Crystals of the NiAs type that contain nitrogen: Fermi velocity and density of states near the Fermi level

This table gathers calculated Fermi velocity and density of states near the Fermi level for 6 crystals of the NiAs type that contain nitrogen. The calculations were done in FLEUR with revPBE. The geometries were not relaxed in this step, but earlier with PBEsol. Unlike the other columns, the mean atomic mass is not calculated here but taken from the formula.

```
crystal  mean Fermi velocity (×10⁵ m/s)  DOS within 0.2 eV of the Fermi level (states/eV per atom)  mean atomic mass (u)
WN                                  8.0                                                      0.396                    99
MoN                                 7.0                                                      0.467                    55
ZrN                                 5.8                                                      0.336                    53
HfN                                 5.0                                                      0.371                    96
NbN                                 4.7                                                      0.197                    53
VN                                  2.8                                                      0.462                    32
```

WN has the highest Fermi velocity here, 8.0 ×10⁵ m/s, while VN has the lowest Fermi velocity, 2.8 ×10⁵ m/s. On the whole, the mean atomic mass goes up with the Fermi velocity: where the Fermi velocity is higher, the mean atomic mass tends to be higher too. Not every pair fits. MoN has a Fermi velocity of 7.0 ×10⁵ m/s and HfN one of 5.0 ×10⁵ m/s, so the Fermi velocity of MoN is higher, but the mean atomic mass of MoN is lower: 55 u, compared with 96 u for HfN.